The values of lattice thermal conductivity at 300 K, minimum direct gap and mean nearest-neighbour distance shown here for 13 crystals that contain lithium come from r2SCAN calculations carried out in VASP. It should be kept in mind that this sort of calculation does not establish whether the crystals can be made, and some are purely hypothetical.

```
crystal	structure	lattice thermal conductivity at 300 K (W/(m K))	minimum direct gap (eV)	mean nearest-neighbour distance (Å)
LiAlO2	P4_12_12	17.7	5.54	1.8003
LiO	Pnma	7.5	3.53	1.7584
NaLi2LaSb2	P-3m1	3.8	1.22	2.9338
LiMgSb	P6_3mc	4.8	2.02	2.8351
KLiZnTe2	I-4m2	1.2	2.11	2.9289
LiBeSb	P6_3mc	9.3	1.47	2.5634
LiZnSb	P6_3mc	2.2	0.81	2.7315
LiIrS2	P-3m1	13.7	1.57	2.4606
Li2SnN2	P-3m1	12.1	2.82	2.0943
LiAlC2O6	R-3	11.9	6.01	1.4372
KLiCdTe2	I-4m2	0.7	1.91	3.0517
NaLi2LaP2	P-3m1	3.0	1.49	2.6860
LiAlO2	I4_1/amd	24.0	7.47	1.8934
```

Broadly speaking, crystals whose lattice thermal conductivity at 300 K is higher mostly have a smaller mean nearest-neighbour distance. This does not hold for LiIrS2 and LiO. The lattice thermal conductivity at 300 K of LiIrS2 is higher (13.7 W/(m K) against 7.5 W/(m K)), but its mean nearest-neighbour distance of 2.4606 Å is larger than the 1.7584 Å of LiO. Taking only the 3 crystals that contain aluminium, the mean lattice thermal conductivity at 300 K is 17.9 W/(m K). For the others it is 5.8 W/(m K).